**Crystals that contain oxygen, computed maximum atomic spin moment and volume per atom**

The table lists maximum atomic spin moment and volume per atom for 13 crystals that contain oxygen, calculated with PBE+U in VASP.

```
crystal       structure  max. spin moment of an atom (μB)  volume per atom (Å³)
Rb3NiO3          P2_1/c                               2.0                  20.5
K2V2O5F2           C2/c                               0.0                  18.2
K3LuV2O8          P-3m1                               0.0                  16.7
VPb3O4F          I4/mcm                               1.8                  16.0
Ba4Ga2Ni2O9        Fmmm                               1.6                  15.5
K2Co3O4            C2/c                               2.6                  15.0
V4O3F9               C2                               1.5                  13.8
Nb5VCr3O21           Cm                               2.8                  13.6
Ti7Cr2Tl2O19       C2/m                               2.9                  12.6
Ca2NbVO6         P2_1/m                               1.8                  12.2
Cr4Cd2O9F2         C2/m                               2.8                  12.1
FeNiO2F2             Pc                               4.1                  11.1
CrIr2O6        P4_2/mnm                               2.9                  10.8
```

At the top of the volume per atom range is Rb3NiO3 with 20.5 Å³. At the bottom is CrIr2O6 with 10.8 Å³. As a rule, the maximum atomic spin moment is smaller in crystals whose volume per atom is larger. Compare Rb3NiO3 and V4O3F9: volume per atom is 20.5 Å³ and 13.8 Å³, maximum atomic spin moment is 2.0 μB and 1.5 μB. So Rb3NiO3 has the larger volume per atom but the larger maximum atomic spin moment. K2Co3O4 is also an exception: it has the larger volume per atom (15.0 Å³ against 12.2 Å³ for Ca2NbVO6), yet its maximum atomic spin moment is larger, at 2.6 μB against 1.8 μB. The 4 crystals that contain chromium have a mean volume per atom of 12.3 Å³. The others average 15.4 Å³.